Results for films that contain sulfur: band gap and surface energy

Using GPAW, the band gap and surface energy of 15 films that contain sulfur were calculated with PBEsol. The results are tabulated below.

```
crystal        crystal structure    film  band gap (eV)  surface energy (J/m²)
PbSO3(010)                P2_1/m   5.3 Å           3.22                    0.5
Cd3TeSeS(010)                 Cm   8.7 Å           1.47                    0.3
InBiS3(010)               P2_1/m   5.8 Å           1.14                    0.5
TiS2(110)                  I-42d   7.6 Å           1.11                   −0.2
Sn2Pb3S5(010)               C2/m  11.7 Å           0.95                    0.2
MnCd2S3(010)                Imm2   6.0 Å           0.72                    0.5
Pb4Se3S(110)              P4/mmm   9.1 Å           0.62                    0.3
NbS2(001)                 rutile   8.2 Å           0.00                    0.9
LuS(001)               rock salt  21.2 Å           0.00                    0.7
BaTaS3(10-10)           P6_3/mmc   5.9 Å           0.00                    0.3
LiTiS2(10-10)              P-3m1   5.9 Å           0.00                    0.8
V2SeS(100)                  Pmmn   8.0 Å           0.00                    1.2
InS(010)                    Pnnm  16.0 Å           0.00                    0.8
IrCS4(010)                P2_1/c  11.3 Å           0.00                    0.6
NbVS4(010)                  Cmmm   4.1 Å           0.00                    0.7
```

Crystals with a larger band gap mostly have a lower surface energy. Not all crystals follow this pattern. For PbSO3(010), the band gap is 3.22 eV and thus larger than the 0.95 eV of Sn2Pb3S5(010), while the surface energy of PbSO3(010) (0.5 J/m²) is higher than that of Sn2Pb3S5(010) (0.2 J/m²).